Minimum direct gap and electron affinity of films that contain oxygen

We calculated the minimum direct gap and electron affinity of 10 films that contain oxygen with PBE+D3(BJ), using SIESTA 5.4.2, and the results are collected in the following table. The structures entering these calculations had been optimized with PBEsol.

\begin{tabular}{lrrrr}
\hline
crystal & crystal structure & film & minimum direct gap (eV) & electron affinity (eV) \\
\hline
ZnSb2O6(001) & P4\_2/mnm & 18.7 Å & 0.625 & 6.22 \\
GeO2(100) & rutile & 8.9 Å & 2.081 & 6.16 \\
MgSn2O5(001) & Cmcm & 15.3 Å & 1.053 & 5.34 \\
CdO(10-10) & wurtzite & 15.7 Å & 0.258 & 5.28 \\
GaInO3(10-10) & P6\_3/mmc & 11.5 Å & 1.170 & 4.82 \\
AlInCu2O4(10-10) & P-3m1 & 5.3 Å & 1.303 & 4.23 \\
SiO2(001) & P4\_12\_12 & 5.3 Å & 3.565 & 4.19 \\
MgZnO2(11-20) & R3m & 9.7 Å & 2.139 & 3.19 \\
Bi2SeO2(101) & I4/mmm & 7.4 Å & 1.837 & 2.91 \\
LiAlO2(11-20) & R-3m & 8.4 Å & 3.625 & 2.23 \\
\hline
\end{tabular}

For most of the crystals, a larger electron affinity goes together with a smaller minimum direct gap. An exception is GeO2(100): its electron affinity (6.16 eV) is larger than that of GaInO3(10-10) (4.82 eV), yet its minimum direct gap (2.081 eV) is larger than that of GaInO3(10-10) (1.170 eV).